Calculated values of phonon-limited resistivity at 300 K and formation energy for 12 crystals that contain silver are collected in the table. The calculations used PBEsol in the unnamed plane-wave code.

```
crystal	structure	resistivity from phonons at 300 K (μΩ cm)	formation energy (eV/atom)
InAg6Sn	P-6m2	7.76	-0.06
Al2Cu3Ag	P3m1	6.51	-0.03
Cu3AgPt2	P3m1	3.30	-0.06
AgPd	Pmmn	6.08	-0.03
Al5Ag	Pmmm	5.56	-0.01
Al3Ag	P-6m2	6.63	-0.03
Al5Ag	C2/m	6.73	-0.01
Al3Ag	P-3m1	5.57	-0.02
AlAg	P-3m1	7.97	-0.04
AlCuAg2	P3m1	6.61	-0.02
InAg7	Fm-3m	3.86	-0.04
AgRhRu2	P3m1	15.91	0.19
```

With 15.91 μΩ cm, AgRhRu2 has the highest phonon-limited resistivity at 300 K in the table, while Cu3AgPt2 has the lowest, 3.30 μΩ cm. Comparing the phonon-limited resistivity at 300 K with the formation energy row by row gives no clear pattern.